Here are 9 crystals that contain iron. The columns show degree of spin polarisation near the Fermi level and formation energy. These are calculated values. The method is PBE, and the program is SIESTA.

\begin{tabular}{lrrr}
\hline
crystal & structure & degree of spin polarisation (\%) & formation energy (eV/atom) \\
\hline
TaFeSn2O6 & P4/mmm & 47.39 & -1.7552 \\
LaFeS3 & cubic perovskite & 68.61 & -1.2351 \\
AlFe2Co & P4/mmm & 73.13 & -0.2183 \\
V2MnFe & P4/mmm & 47.91 & -0.2039 \\
Fe3Pt2 & P4/mmm & 47.76 & -0.1934 \\
MnFeCo3Pd3 & P4mm & 67.31 & -0.0582 \\
Fe4CoNi & Amm2 & 65.42 & -0.0312 \\
MnFe4Co3 & Cmm2 & 8.41 & 0.0147 \\
FeCo2 & CdI2 type & 68.43 & 0.0348 \\
\hline
\end{tabular}

The formation energy and the degree of spin polarisation near the Fermi level show no clear relation in this table. The top value of the formation energy belongs to FeCo2: 0.0348 eV/atom. The bottom value belongs to TaFeSn2O6: −1.7552 eV/atom. The mean formation energy is −0.0516 eV/atom for the 5 crystals that contain cobalt. It is −0.8469 eV/atom for the remaining ones.